The table below gives the calculated band gaps of 10 crystals of space group Cm, obtained with PBE in VASP 6.6.1. The mean atomic mass follows from the formula alone and needs no calculation.

```
crystal    mean atomic mass (u)  band gap (eV)
AgB2                         43           0.00
Al8As7                       49           0.00
HfIn4SiO6                    63           0.56
La2SnO4                      66           1.83
Ga2SnSe                      84           0.00
Ag3Ru17                     102           0.00
PbO                         112           0.19
PbS                         120           0.64
Ta3N                        139           0.00
PbSe                        143           0.48
```

The band gap along PbO 0.19 eV, PbS 0.64 eV, PbSe 0.48 eV, in which only one element changes down its group, follows no single direction. Knowing the mean atomic mass of a crystal here says little about its band gap. Averaged over the 3 crystals that contain oxygen, the band gap is 0.86 eV. For the others it is 0.16 eV.

As is usual with PBE, the calculated band gaps tend to be smaller than measured.